This screening covers 7 films that contain mercury. For each crystal, the band gap and ionisation energy were computed at the HSEsol level using VASP 6.6.1. The geometries used here come from an earlier relaxation with r2SCAN.

```
crystal,crystal structure,film,band gap (eV),ionisation energy (eV)
ZnHg2Te3(010),Imm2,20.6 Å,0.948,5.44
KHgAs(11-20),P6_3/mmc,9.0 Å,1.405,4.33
Ag2HgSiTe4(100),I-42m,6.3 Å,1.639,5.68
Cd2Hg3Te3Se2(010),Cm,6.9 Å,1.663,5.72
ZnHgTeSe(11-20),R3m,6.5 Å,1.740,5.90
Cd2HgTeS2(11-20),P3m1,6.4 Å,2.057,6.16
HgCdTe2(11-20),P3m1,4.6 Å,2.583,5.93
```

Of all crystals listed, HgCdTe2(11-20) has the largest band gap (2.583 eV). ZnHg2Te3(010) has the smallest band gap (0.948 eV). Crystals with a higher ionisation energy tend to have a larger band gap. The trend is not strict. The trend does not hold for ZnHg2Te3(010) and KHgAs(11-20). ZnHg2Te3(010) has a higher ionisation energy than KHgAs(11-20) (5.44 eV and 4.33 eV). Its band gap of 0.948 eV is still smaller than the 1.405 eV of KHgAs(11-20). In ionisation energy, ZnHgTeSe(11-20) and HgCdTe2(11-20) are almost the same, with 5.90 eV and 5.93 eV. In band gap, they differ markedly, with 1.740 eV and 2.583 eV. 3 crystals in the table contain cadmium. Their mean band gap is 2.101 eV. The remaining crystals average 1.433 eV.